**Tabulated mean nearest-neighbour distance, minimum optical phonon frequency and Poisson's ratio for crystals of space group C2/m**

The following table gives the calculated mean nearest-neighbour distance, minimum optical phonon frequency and Poisson's ratio of 10 crystals of space group C2/m. The calculations were carried out with MEAM in LAMMPS 22 Jul 2025.

\begin{tabular}{lrrr}
\hline
crystal & mean nearest-neighbour distance (Å) & min. optical phonon at Γ (cm⁻¹) & Poisson's ratio \\
\hline
Fe2Co2Ni & 2.47 & 117.8 & 0.3283 \\
CoCu2 & 2.52 & 104.8 & 0.3451 \\
Ni4Pd & 2.50 & 139.7 & 0.3195 \\
Ni3Pd2 & 2.57 & 123.1 & 0.3451 \\
Fe5Co2 & 2.45 & 98.5 & 0.3141 \\
Cu5Pt & 2.56 & 91.3 & 0.3563 \\
FeNi4 & 2.49 & 148.6 & 0.3083 \\
CoNi4 & 2.49 & 176.6 & 0.2976 \\
MnFe3Ni8 & 2.50 & 115.8 & 0.3042 \\
CoNi5 & 2.49 & 168.3 & 0.2942 \\
\hline
\end{tabular}

The Poisson's ratio ranges from 0.2942 for CoNi5 to 0.3563 for Cu5Pt. The Poisson's ratio tends to be lower where the minimum optical phonon frequency is higher.

An exception is provided by Ni3Pd2 and Fe5Co2. The minimum optical phonon frequency is higher for Ni3Pd2, at 123.1 cm⁻¹ compared with 98.5 cm⁻¹, yet the Poisson's ratio of Ni3Pd2 is higher, at 0.3451 compared with 0.3141. When the 7 crystals that contain nickel are taken separately, their Poisson's ratios average 0.3139. The other crystals average 0.3385.